### A survey of effective electron mass and lattice parameter c in crystals of space group R3c

What follows is a table of 6 crystals of space group R3c, each given with its effective electron mass and lattice parameter c. None of these figures was measured: they come from calculations with PBEsol, carried out in SIESTA.

```
crystal,electron mass (mₑ),c (Å)
ZrMnO3,2.13,14.33
NaNbO3,0.80,13.70
LiSbS3,0.57,17.20
LuAlO3,0.43,12.63
LuGaO3,0.36,13.59
AlInO3,0.28,13.24
```

Broadly speaking, lattice parameter c and effective electron mass increase together in this table. One departure from the rule concerns LiSbS3 and ZrMnO3. Although LiSbS3 has the larger lattice parameter c (17.20 Å, compared with 14.33 Å), its effective electron mass of 0.57 mₑ is smaller than the 2.13 mₑ of ZrMnO3. Of all the entries, LiSbS3 shows the largest lattice parameter c and LuAlO3 the smallest: 17.20 Å against 12.63 Å.